Results table: elastic constant C44, shear modulus and band gap of crystals of space group P-43m

For 10 crystals of space group P-43m, the elastic constant C44, shear modulus and band gap were calculated in SIESTA at the LDA level and are listed below.

\begin{tabular}{lrrr}
\hline
crystal & C44 (GPa) & shear modulus (GPa) & band gap (eV) \\
\hline
Hf4CoIr3Sb4 & 84.7 & 82.4 & 1.3 \\
Zr4CoIr3Sb4 & 79.4 & 79.9 & 1.3 \\
ZnCd3Se4 & 25.0 & 17.6 & 0.7 \\
Tl4SnS4 & 4.9 & 6.7 & 0.7 \\
Si3As4 & 49.1 & 40.1 & 0.4 \\
CdHg3Te4 & 20.3 & 13.9 & 0.0 \\
Mg3CdTe4 & 17.8 & 13.0 & 1.9 \\
TaAu3S4 & 11.9 & 18.4 & 0.8 \\
ZnCd3S4 & 30.2 & 21.1 & 1.4 \\
SiGe4Sn3 & 46.7 & 37.4 & 0.0 \\
\hline
\end{tabular}

Shear modulus ranges from 6.7 GPa for Tl4SnS4 up to 82.4 GPa for Hf4CoIr3Sb4. Shear modulus and elastic constant C44 tend to rise together here, with some exceptions. Against the tendency, TaAu3S4 shows a higher shear modulus than CdHg3Te4 (18.4 GPa vs. 13.9 GPa), while its elastic constant C44 is lower (11.9 GPa vs. 20.3 GPa).